Below are the Young's modulus and lattice parameter c for 12 crystals of space group Pmmm. I computed every value with rigid-ion Morse in LAMMPS.

```
crystal     Young's modulus (GPa)  c (Å)
BaSrZrTiO6                  241.3  5.728
BaSrTiSnO6                  229.2  5.694
Ti2SiSnO8                   287.8  6.462
SiGeSn6O16                  303.2  6.609
ZrSiGe2O8                   336.3  6.432
TiGeO4                      367.1  6.363
Ti2GeSnO8                   335.8  6.522
TiSiO4                      331.4  6.279
TiSnO4                      308.5  6.626
GeSnO4                      331.4  6.552
Si3SnO8                     335.1  6.291
ZrSiGeSnO8                  303.1  6.649
```

Sorting by the Young's modulus does not bring the lattice parameter c into any recognisable order.